The table lists defect formation energy, maximum shift of a host atom and outward shift of the neighbours for 17 point defects in crystals that contain germanium. All values were calculated with MACE-MPA-0 in MACE.

```
crystal	crystal structure	defect	defect formation energy (eV)	max. shift of a host atom (Å)	mean outward shift of neighbours (Å)
WMoSi2Ge2	Amm2	W-on-Mo antisite, cell of 36 atoms	0.520	0.02	0.007
Ge2Sn	P3m1	Ge-on-Sn antisite (site 3 of 4), cell of 36 atoms	-0.256	0.16	-0.143
ScNbGe2O8	I-4	Nb-on-Ge antisite (site 1 of 2), cell of 24 atoms	-3.011	0.16	0.110
HfGeO4	I4_1/a	Ge vacancy, cell of 23 atoms	10.554	0.16	0.154
W2SiGe	Pmm2	W vacancy (next to 4 Ge and 2 Si), cell of 31 atoms	0.829	0.17	-0.112
Si2GeSn	P-4m2	Sn-on-Si antisite, +2.4% biaxial strain in the (001) plane, cell of 32 atoms	0.112	0.18	0.177
ZrHfGe2O8	I-4	Hf-on-Ge antisite (site 2 of 2), cell of 24 atoms	-5.023	0.18	0.177
SiGe2SnO8	Immm	Ge vacancy, cell of 35 atoms	10.300	0.22	0.096
TiSi2GeO8	Immm	Si vacancy, cell of 35 atoms	13.155	0.30	0.162
Ge	P6_3/mmc	Ge vacancy (site 1 of 2), cell of 31 atoms	1.883	0.39	-0.294
SiGe5C2	P3m1	Ge vacancy (next to 3 Ge and 1 Si), cell of 31 atoms	-0.029	0.43	-0.366
Si5Ge2Sn	R3m	Sn vacancy, cell of 31 atoms	1.694	0.57	-0.460
Si3GeSn4O16	Imm2	O vacancy (site 6 of 8), cell of 23 atoms	4.178	0.62	0.051
Si2GeO6	C2	O vacancy (site 2 of 3), cell of 35 atoms	5.929	0.63	-0.285
SiGe	R3m	Ge vacancy (site 2 of 5), cell of 29 atoms	1.953	2.12	-0.591
Si3Ge5Sn2	R3m	Sn vacancy (site 1 of 2), cell of 29 atoms	0.728	2.24	-0.690
Ge2SnTe2Se	Cm	Te vacancy (site 2 of 2), cell of 23 atoms	1.664	2.30	-0.489
```

Outward shift of the neighbours and maximum shift of a host atom run in opposite directions, as a rule. A larger outward shift of the neighbours mostly comes with a smaller maximum shift of a host atom. The Si vacancy in TiSi2GeO8 and the Ge-on-Sn antisite in Ge2Sn go against this. The Si vacancy in TiSi2GeO8 has the larger outward shift of the neighbours (0.162 Å against -0.143 Å) but the larger maximum shift of a host atom (0.30 Å against 0.16 Å). No crystal in the table exceeds the Te vacancy in Ge2SnTe2Se in maximum shift of a host atom, at 2.30 Å. None falls below the W-on-Mo antisite in WMoSi2Ge2, at 0.02 Å.

These defect energies assume no charge and exchange of atoms with the pure elements.